### Calculated formation energy, band gap and volume per atom of crystals that contain strontium

For 13 crystals that contain strontium, the formation energy, band gap and volume per atom were calculated with PBEsol using CP2K. The results are collected in the following table.

```
crystal             formation energy (eV/atom)  band gap (eV)  volume per atom (Å³)
Sr2HfO4 (I4/mmm)                       -3.3071            3.7                  14.9
SrAlSiH (P3m1)                         -0.4643            0.5                  18.6
SrCd2O3 (Immm)                         -1.5728            0.0                  14.9
Ba2SrCdSiGe4 (Cm)                      -0.4475            0.0                  26.9
Ba3SrRu2O9 (P-3m1)                     -2.1157            0.0                  14.5
SrAl2Ge2O8 (P-3)                       -2.4257            3.6                  14.9
Sr3CdSiGe4 (Cm)                        -0.4241            0.0                  25.3
Sr2ZnPt (R3m)                          -0.5458            0.0                  32.4
SrCaO2 (P4/mmm)                        -2.8699            3.2                  15.5
Sr2ZrTaO6 (P4/mmm)                     -3.1989            0.0                  13.6
Sr2NbPO6 (P4/mmm)                      -2.5032            0.0                  12.6
Sr2HfTiO6 (Amm2)                       -3.3873            2.5                  13.0
BaSrCa8 (P4/m)                          0.0134            0.0                  44.8
```

Of the crystals in the table, BaSrCa8 has the largest volume per atom at 44.8 Å³, and Sr2NbPO6 the smallest at 12.6 Å³. There is a general tendency for the volume per atom to be larger in crystals with a higher formation energy. One departure from the trend concerns Ba3SrRu2O9 and SrCaO2. With a formation energy of -2.1157 eV/atom, Ba3SrRu2O9 lies above SrCaO2 at -2.8699 eV/atom, but its volume per atom, 14.5 Å³, is smaller than that of SrCaO2, 15.5 Å³. Averaged over the 8 crystals that contain oxygen, the volume per atom is 14.2 Å³. For the others, the average is 29.6 Å³.